Tabulated minimum direct gaps of crystals that contain antimony

The table below lists the minimum direct gaps of 11 crystals that contain antimony, calculated with TASK in GPAW. The structures were taken from an earlier relaxation with rev-vdW-DF2. The mean atomic mass in the table is not a calculated result but follows directly from the chemical formula.

```
crystal,structure,mean atomic mass (u),minimum direct gap (eV)
ScGe2SbTe5,P3m1,105.6,0.3
GeBi2Sb2Te7,P3m1,135.6,0.5
BSb,P-6m2,66.3,0.6
GeBi2Sb2Se7,P3m1,107.2,0.7
ScGe2SbSe5,P3m1,78.5,1.0
ScGe2SbS5,P3m1,52.5,1.1
GeBi2Sb2S7,P3m1,79.9,1.1
Sb2TeO2,R3m,80.6,1.4
Sn2SbS2I3,Cmc2_1,100.5,1.4
Ge2SbS2I3,Cmcm,89.0,1.4
Sn2SbS2Br3,Cmc2_1,82.9,1.7
```

Within this set, the mean atomic mass does not follow the minimum direct gap in any clear way. The minimum direct gap ranges from 0.3 eV for ScGe2SbTe5 to 1.7 eV for Sn2SbS2Br3.